# Calculated elastic constant C33, density and elastic constant C11 for crystals that contain oxygen

Below are elastic constant C33, density and elastic constant C11 of 8 crystals that contain oxygen. All values come from PET-OMAD-S calculations in UPET.

| crystal | structure | C33 (GPa) | density (g/cm³) | C11 (GPa) |
|---|---|---|---|---|
| WO2 | rutile | 500.3 | 10.9 | 394.5 |
| GeSnO4 | I4_1/a | 216.9 | 6.8 | 365.4 |
| BiVO4 | P4/nbm | 210.3 | 7.2 | 171.6 |
| LaAsO4 | I4_1/a | 153.4 | 5.7 | 169.7 |
| Zn2CdO3 | I-4m2 | 152.7 | 6.2 | 181.8 |
| MgO | wurtzite | 111.0 | 2.8 | 192.1 |
| RbIO3 | R3m | 41.7 | 4.9 | 54.8 |
| VAlO4 | I4_1/a | 37.1 | 3.9 | 312.4 |

Crystals with a higher density mostly have a higher elastic constant C33. One exception is BiVO4 compared with GeSnO4: its density is higher (7.2 g/cm³ against 6.8 g/cm³), but its elastic constant C33 is lower (210.3 GPa against 216.9 GPa). Of the crystals listed, WO2 has the highest density (10.9 g/cm³) and MgO the lowest density (2.8 g/cm³).